This page collects 20 crystals of space group Pm together with their shear modulus and bulk modulus, which we calculated with PET-OMat-S using UPET. Note on the columns: the mean atomic mass follows from the formula alone and does not depend on the calculations.

```
crystal          shear modulus (GPa)  bulk modulus (GPa)  mean atomic mass (u)
YScAl2N4                       50.77              141.41                 30.48
Mg2BeCd2HgS6                   19.91               56.72                 56.28
ScNi6C2S2                      35.70               78.10                 44.11
Ta2PtWSi4                      46.29              194.63                106.64
Ni3PdPt4Si8                    66.63              166.32                 80.47
Mg2Zn2Cd4Te5Se3                15.38               39.04                 94.00
Pt3IrGe4                       54.03              145.46                133.50
Cs7K5In2As6                     4.55                9.29                 90.25
PtIr3Ge4                       68.61              163.69                132.78
PdPt2RuSi4                     75.32              175.94                 88.75
TiPdPt2Si4                     49.58              146.87                 82.10
Al3Ga4InSb6As2                 28.26               47.73                 84.69
Hf2NiPtSi4                     52.26              152.38                 90.39
NiPdPt4Si3                     53.26              184.89                114.41
Ti3PtSi3Ge                     49.89              123.78                 61.95
GaIn5N6                        60.72              124.01                 60.66
Ni3PdSi4                       60.70              158.06                 49.35
Zn3CdSe2S2                     24.82               57.24                 66.33
PdIr3Ge4                       67.10              159.74                121.70
Ga3InAs2N2                     40.36               84.30                 62.73
```

On the whole, the shear modulus follows the bulk modulus: where the bulk modulus is higher, the shear modulus tends to be higher too. The tendency does not hold for Ta2PtWSi4 and GaIn5N6. Although the bulk modulus of Ta2PtWSi4 is higher (194.63 GPa against 124.01 GPa), its shear modulus is lower than that of GaIn5N6 (46.29 GPa against 60.72 GPa). If we separate out the 3 crystals that contain arsenic, their mean bulk modulus is 47.11 GPa, against 133.43 GPa for the remainder of the table.

It should be kept in mind that some of these crystals exist only on paper, and calculations like these cannot show whether they can be made.